The table lists density and volume per atom for 12 crystals of the CsCl type, calculated with r2SCAN in VASP. Mean atomic mass is not a calculated result. It follows from the formula.

| crystal | density (g/cm³) | volume per atom (Å³) | mean atomic mass (u) |
|---|---|---|---|
| TlBr | 7.4 | 31.89 | 142 |
| CaTi | 2.8 | 26.52 | 44 |
| SnSe | 6.6 | 24.70 | 99 |
| VI | 6.0 | 24.64 | 89 |
| SrO | 5.7 | 15.03 | 52 |
| FePt | 14.7 | 14.20 | 125 |
| YN | 6.4 | 13.25 | 51 |
| NiGe | 8.6 | 12.64 | 66 |
| CaO | 3.8 | 12.33 | 28 |
| LiOs | 13.8 | 11.83 | 99 |
| MgO | 3.7 | 9.07 | 20 |
| AlN | 3.9 | 8.62 | 20 |

Density ranges from 2.8 g/cm³ for CaTi to 14.7 g/cm³ for FePt. As a rule, the mean atomic mass is higher in crystals whose density is higher. The tendency does not hold for AlN and CaTi. Despite a higher density (3.9 g/cm³ against 2.8 g/cm³), AlN has a lower mean atomic mass, 20 u against 44 u. The lower density of CaTi comes from more room per atom, not lighter atoms. Volume per atom is 26.52 Å³ for CaTi and 8.62 Å³ for AlN. Since density is mean atomic mass divided by volume per atom, this outweighs the heavier atoms of CaTi. The same break in the trend shows for NiGe and SnSe. The density of NiGe is higher, 8.6 g/cm³ against 6.6 g/cm³, while its mean atomic mass (66 u) is lower than that of SnSe (99 u). Density is mean atomic mass divided by volume per atom. The atoms of SnSe are heavier than those of NiGe, but they also occupy more space, 24.70 Å³ against 12.64 Å³. The larger volume per atom makes SnSe the less dense of the two. In the series MgO 3.7 g/cm³, CaO 3.8 g/cm³, SrO 5.7 g/cm³, each step down the group gives a higher value of density.